We calculated density, formation energy and volume per atom for 12 crystals that contain aluminium. The method was PBEsol. The program was VASP 6.6.1. The results are listed below.

| crystal | structure | density (g/cm³) | formation energy (eV/atom) | volume per atom (Å³) |
|---|---|---|---|---|
| Y2ScAlN4 | P4mm | 5.124 | -1.616 | 12.387 |
| Ti4Al2CO | P-3m1 | 4.309 | -1.162 | 13.172 |
| Al3Co2Ir | P-3m1 | 8.965 | -0.728 | 12.072 |
| Al4CoNi3 | Pm | 5.977 | -0.543 | 11.909 |
| LuMn4Al8 | I4/mmm | 5.532 | -0.356 | 14.099 |
| Al3Ga3InAs7 | Cm | 4.686 | -0.340 | 23.521 |
| Al4SbAs3 | Cm | 3.863 | -0.330 | 24.420 |
| VAl | Cmmm | 4.671 | -0.216 | 13.852 |
| Sc2AlGaSb4 | P3m1 | 4.364 | -0.180 | 32.043 |
| Al2In2As3N | R3m | 4.926 | -0.169 | 22.009 |
| AlGa4Sb3As2 | R3m | 5.163 | -0.161 | 26.405 |
| Ta4Al3Ru | Im-3m | 11.724 | 0.031 | 16.037 |

- The volume per atom ranges from 11.909 Å³ for Al4CoNi3 to 32.043 Å³ for Sc2AlGaSb4.
- A higher formation energy tends to go with a larger volume per atom.
- Compare Ta4Al3Ru with Al4SbAs3. The formation energy of Ta4Al3Ru, 0.031 eV/atom, is higher than the -0.330 eV/atom of Al4SbAs3. The volume per atom of Ta4Al3Ru, 16.037 Å³, is smaller than the 24.420 Å³ of Al4SbAs3. This goes against the tendency.